**Poisson's ratio, mean nearest-neighbour distance and Debye temperature of crystals of space group Imm2**

Here we list 10 crystals of space group Imm2 together with their Poisson's ratio, mean nearest-neighbour distance and Debye temperature. The values are results of MACE-MPA-0 calculations that we run in MACE 0.3.16.

```
crystal      Poisson's ratio  mean nearest-neighbour distance (Å)  elastic Debye temperature (K)
Al2GaSb2As              0.29                                2.554                         271.00
Al3Ga2As4P              0.30                                2.451                         354.64
LuYAl2O6                0.30                                1.964                         538.28
ZrHfTi2NbN5             0.30                                2.170                         577.89
Zn2Hg3Te5               0.31                                2.753                         158.89
MgZn2Hg2S5              0.33                                2.418                         239.02
Cd4HgTe5                0.34                                2.877                         146.28
Al3B2Sb4As              0.34                                2.428                         258.45
TiNbMo2                 0.36                                2.715                         367.03
LiLaRu2O6               0.37                                2.055                         389.48
```

In most cases, a higher Debye temperature goes together with a smaller mean nearest-neighbour distance. One departure is seen for TiNbMo2, whose Debye temperature of 367.03 K is higher than the 239.02 K of MgZn2Hg2S5, while its mean nearest-neighbour distance of 2.715 Å is larger than the 2.418 Å of MgZn2Hg2S5. For the 3 crystals that contain mercury, the mean Debye temperature is 181.40 K. For all others it is 393.82 K. At the top of the range for Debye temperature stands ZrHfTi2NbN5 with 577.89 K. At the bottom stands Cd4HgTe5 with 146.28 K.